# Calculated minimum direct gap and effective electron mass for sheets that contain selenium

None of the numbers in this table were measured. They are the minimum direct gap and effective electron mass of 12 sheets that contain selenium, computed with r2SCAN in VASP 6.6.1. Before these calculations, each structure was relaxed with another method, r2SCAN+D3(BJ).

| crystal | form | minimum direct gap (eV) | electron mass (mₑ) |
|---|---|---|---|
| Mo2TeSe2S | 2 layers | 1.44 | 0.6 |
| MoTeSe | 2 layers | 0.79 | 0.6 |
| MoSe2 | single layer | 1.57 | 0.5 |
| ZrSeS | 5 layers | 1.37 | 0.5 |
| WMoTeSe3 | single layer | 1.43 | 0.5 |
| Hf3SeS5 | 3 layers | 1.89 | 0.5 |
| GaSe | 3 layers | 2.10 | 0.4 |
| W2Se3S | single layer | 1.74 | 0.3 |
| InSe | single layer | 2.41 | 0.3 |
| GaInTeSe | 2 layers | 1.47 | 0.2 |
| Bi2Te2Se | single layer | 1.48 | 0.1 |
| BiSbTe2Se | 3 layers | 0.55 | 0.1 |

No crystal here exceeds InSe in minimum direct gap, which reaches 2.41 eV, and none falls below BiSbTe2Se, at 0.55 eV. The effective electron mass does not appear to follow the minimum direct gap in any clear way for this set of crystals. On average, the minimum direct gap is 1.19 eV for the 6 crystals that contain tellurium and 1.85 eV for the remaining ones.